Calculated ionisation energy and band gap for films that contain hafnium

Each row gives ionisation energy and band gap for one of 12 films that contain hafnium. The numbers were calculated with PBE, using SIESTA 5.4.2. The crystal structures were relaxed beforehand with PBEsol.

```
crystal         crystal structure    film  ionisation energy (eV)  band gap (eV)
ZrHfC2(10-10)                R-3m   3.8 Å                    3.34          0.410
HfSiC2(11-20)                P3m1   8.2 Å                    3.37          0.484
BaHfTe3(100)                 Pnma  12.0 Å                    4.95          0.586
HfGeTe4(110)               Cmc2_1   7.7 Å                    4.72          0.620
HfSnO4(100)                  Cmmm  13.6 Å                    7.46          1.470
HfO2(010)                  P2_1/c   7.8 Å                    3.53          2.228
HfTiO4(001)                  P2_1  10.2 Å                    3.93          2.785
Sr2HfTiO6(100)               I4/m   5.6 Å                    5.03          3.594
KLaHf2O6(100)               I-42m   8.5 Å                    5.61          3.622
SrHfO3(100)                I4/mcm   5.7 Å                    4.87          3.975
HfSiO4(110)              I4_1/amd   4.6 Å                    7.76          4.035
HfGeO4(010)                P2_1/m   7.8 Å                    7.13          4.067
```

Of all entries, HfSiO4(110) has the highest ionisation energy, 7.76 eV. ZrHfC2(10-10) has the lowest one, 3.34 eV. Where the band gap is larger, the ionisation energy is usually higher too. Compare SrHfO3(100) (band gap 3.975 eV, ionisation energy 4.87 eV) with HfSnO4(100) (band gap 1.470 eV, ionisation energy 7.46 eV). Here the crystal with the larger band gap has the lower ionisation energy. Compare SrHfO3(100) and HfSiO4(110). The band gap is almost equal (3.975 eV and 4.035 eV). The ionisation energy is clearly different (4.87 eV and 7.76 eV).